## Calculated minimum direct gap, effective hole mass and effective electron mass for crystals that contain tin

Using mBJ in VASP 6.6.1, we calculated the minimum direct gap, effective hole mass and effective electron mass of 16 crystals that contain tin, which the table below summarizes. The calculations start from structures previously relaxed with PBEsol.

\begin{tabular}{lrrrr}
\hline
crystal & structure & minimum direct gap (eV) & hole mass (mₑ) & electron mass (mₑ) \\
\hline
ZnSnSe2 & Pm & 1.6 & 0.471 & 0.3 \\
HfSi2Ge4SnO16 & C2/m & 3.9 & 1.797 & 0.4 \\
Sr2SnS4 & Ama2 & 3.5 & 1.443 & 0.9 \\
SiGe2SnO8 & C2 & 5.1 & 4.481 & 0.8 \\
Ba3HfSn2O9 & P4/mmm & 3.5 & 2.056 & 0.3 \\
SnSO & P2\_13 & 1.0 & 1.403 & 0.1 \\
HfSi2SnO8 & Immm & 4.0 & 1.868 & 0.4 \\
Mg2HfSnO6 & P4/mmm & 3.6 & 1.820 & 0.4 \\
Zn2CdSnO4 & Imm2 & 2.5 & 0.501 & 0.7 \\
Hf2NiPtSn2 & R3m & 1.2 & 0.485 & 0.8 \\
ZrSnPb2O6 & I4mm & 3.7 & 0.785 & 0.4 \\
LiSnNO & Pca2\_1 & 2.9 & 1.243 & 0.4 \\
SnSb2O6 & P-31m & 2.2 & 0.647 & 0.4 \\
HfSnPb2O6 & I4mm & 3.8 & 0.798 & 0.4 \\
Ge4SnTe2Se3 & R3m & 0.4 & 0.075 & 0.4 \\
BeSnO2 & I-42d & 1.3 & 0.614 & 0.5 \\
\hline
\end{tabular}

SiGe2SnO8 has the largest minimum direct gap in the table, and Ge4SnTe2Se3 has the smallest minimum direct gap. The effective hole mass mostly increases together with the minimum direct gap. Compared with SnSO, Zn2CdSnO4 has a larger minimum direct gap (2.5 eV against 1.0 eV) but a smaller effective hole mass (0.501 mₑ against 1.403 mₑ), contrary to the trend. Crystals that contain silicon, 3 in number, have a mean minimum direct gap of 4.3 eV, whereas the others have one of 2.4 eV.